**A survey of crystals that contain hafnium by calculated elastic constant C13, elastic constant C11 and density**

Listed below are 13 crystals that contain hafnium, each with its elastic constant C13, elastic constant C11 and density as calculated with PET-MAD-S 1.6 in UPET 0.3.1.

| crystal | structure | C13 (GPa) | C11 (GPa) | density (g/cm³) |
|---|---|---|---|---|
| SrHfS3 | P3m1 | 56.6 | 72 | 5.122 |
| Li2HfWS6 | R3 | 32.9 | 72 | 4.904 |
| BaSrHf2Pt4Bi4 | R3m | 40.6 | 125 | 11.277 |
| Hf3W3Sb2 | R32 | 126.4 | 277 | 14.888 |
| HfV4C3 | P6_3/mmc | 95.7 | 277 | 7.741 |
| HfO2 | P4_2/mnm | 155.9 | 283 | 9.301 |
| HfO2 | rutile | 156.0 | 284 | 9.301 |
| Hf2Mo2C3 | R3m | 141.8 | 378 | 11.081 |
| ZrHf3N4 | R-3m | 161.7 | 387 | 12.044 |
| Zr3Hf4C3N4 | I4mm | 71.2 | 408 | 10.479 |
| HfNb4C2N3 | R-3m | 193.4 | 411 | 9.110 |
| HfTa2Nb2C5 | R-3m | 174.2 | 462 | 11.441 |
| Hf2Nb2VC5 | R3m | 142.2 | 467 | 9.635 |

The elastic constant C13 ranges from 32.9 GPa for Li2HfWS6 to 193.4 GPa for HfNb4C2N3. Broadly, the elastic constant C13 and the elastic constant C11 move in the same direction: the higher the one, the higher the other, with some exceptions. Against this tendency, HfO2 (P4_2/mnm) has a higher elastic constant C13 than Zr3Hf4C3N4 (155.9 GPa against 71.2 GPa) but a lower elastic constant C11 (283 GPa against 408 GPa). Among the 3 crystals that contain niobium, the mean elastic constant C13 is 169.9 GPa, compared with 103.9 GPa for the remaining ones.